### Results for crystals of three elements: maximum atomic spin moment, density and mean nearest-neighbour distance

The table below lists the maximum atomic spin moment, density and mean nearest-neighbour distance of 13 crystals of three elements, as they were calculated with PBE in VASP 6.6.1.

\begin{tabular}{lrrr}
\hline
crystal & max. spin moment of an atom (μB) & density (g/cm³) & mean nearest-neighbour distance (Å) \\
\hline
MgNi2O4 (I4\_1/a) & 0.74 & 4.780 & 1.91 \\
GdYAl4 (F-43m) & 6.92 & 4.786 & 2.95 \\
CeIrSi3 (I4mm) & 0.42 & 7.847 & 2.52 \\
TmYAg2 (Heusler) & 1.33 & 8.106 & 3.16 \\
Na2Ti3Cl8 (R-3m) & 1.57 & 2.549 & 2.58 \\
Mn3IrP (P-4m2) & 3.02 & 8.043 & 2.34 \\
FeNiPt (Imm2) & 2.90 & 13.218 & 2.60 \\
LaMn2Si2 (I4/mmm) & 1.94 & 5.924 & 2.54 \\
Mn2Cd2N (Cmmm) & 3.03 & 7.456 & 2.23 \\
CdNi2O4 (I4\_1/amd) & 0.76 & 6.180 & 1.98 \\
Co2CuRu3 (Pm) & 1.40 & 10.617 & 2.52 \\
Nb4CoSi (P4/mcc) & 0.00 & 7.919 & 2.57 \\
Fe2Co3Pt2 (I4/mmm) & 2.76 & 12.640 & 2.56 \\
\hline
\end{tabular}

Among the crystals of the table, GdYAl4 had the largest maximum atomic spin moment, at 6.92 μB, and Nb4CoSi the smallest, at 0.00 μB. No clear relation between the maximum atomic spin moment and the mean nearest-neighbour distance appeared in this table. The 3 crystals that contain silicon had a mean maximum atomic spin moment of 0.79 μB, the others one of 2.44 μB.